Fermi velocity, mean nearest-neighbour distance and maximum atomic spin moment of crystals of space group P4/mmm that contain copper

Listed below are 11 crystals of space group P4/mmm that contain copper together with their Fermi velocity, mean nearest-neighbour distance and maximum atomic spin moment. These quantities were computed at the PBEsol level, and GPAW 26.7.0 was used for all calculations.

| crystal | mean Fermi velocity (×10⁵ m/s) | mean nearest-neighbour distance (Å) | max. spin moment of an atom (μB) |
|---|---|---|---|
| LaMnCu2 | 4.16 | 2.69 | 3.50 |
| BaMnCu2 | 4.48 | 2.67 | 3.62 |
| ScTiCu2 | 2.40 | 2.66 | 0.31 |
| FeCuPt2 | 3.57 | 2.64 | 3.09 |
| TiCu2Au | 2.57 | 2.63 | 0.28 |
| ScVCu2 | 2.52 | 2.62 | 1.19 |
| NiCu2Ru | 2.11 | 2.51 | 0.71 |
| FeCo2Cu | 3.41 | 2.48 | 2.63 |
| CoCu3 | 3.75 | 2.47 | 1.62 |
| AlCo2Cu | 1.91 | 2.43 | 0.64 |
| Co2Cu | 2.56 | 2.34 | 1.73 |

A larger maximum atomic spin moment is generally accompanied by a higher Fermi velocity, although the trend is not strict. Contrary to this tendency, NiCu2Ru has a larger maximum atomic spin moment than TiCu2Au (0.71 μB against 0.28 μB), while its Fermi velocity is lower (2.11 ×10⁵ m/s against 2.57 ×10⁵ m/s).

Another deviation is observed for FeCo2Cu, whose maximum atomic spin moment is larger than that of CoCu3 (2.63 μB versus 1.62 μB). Nevertheless, the Fermi velocity obtained for FeCo2Cu, 3.41 ×10⁵ m/s, is lower than the 3.75 ×10⁵ m/s found for CoCu3. The smallest maximum atomic spin moment is obtained for TiCu2Au, with 0.28 μB, and the largest for BaMnCu2, with 3.62 μB.